Calculated mean nearest-neighbour distance and electron affinity for sheets that contain platinum

The mean nearest-neighbour distance and electron affinity of 9 sheets that contain platinum were computed in SIESTA at the LDA level and are listed here.

```
crystal                    form  mean nearest-neighbour distance (Å)  electron affinity (eV)
PtSnSe4            single layer                                2.554                    4.96
PtSe2      parallel, Se over Pt                                2.514                    4.85
PtSnSe2S2              2 layers                                2.463                    4.98
PtSn2S6            single layer                                2.461                    5.11
PtSeS                  3 layers                                2.419                    4.98
PtSnS4                 2 layers                                2.417                    5.04
PtS2                   4 layers                                2.381                    5.20
PdPtS4             single layer                                2.363                    5.25
PtO2               single layer                                2.016                    5.47
```

As the electron affinity increases, the mean nearest-neighbour distance mostly decreases. The tendency fails for PtSnSe4 and PtSe2. Although PtSnSe4 has the larger electron affinity, 4.96 eV against 4.85 eV, its mean nearest-neighbour distance of 2.554 Å is larger than the 2.514 Å of PtSe2.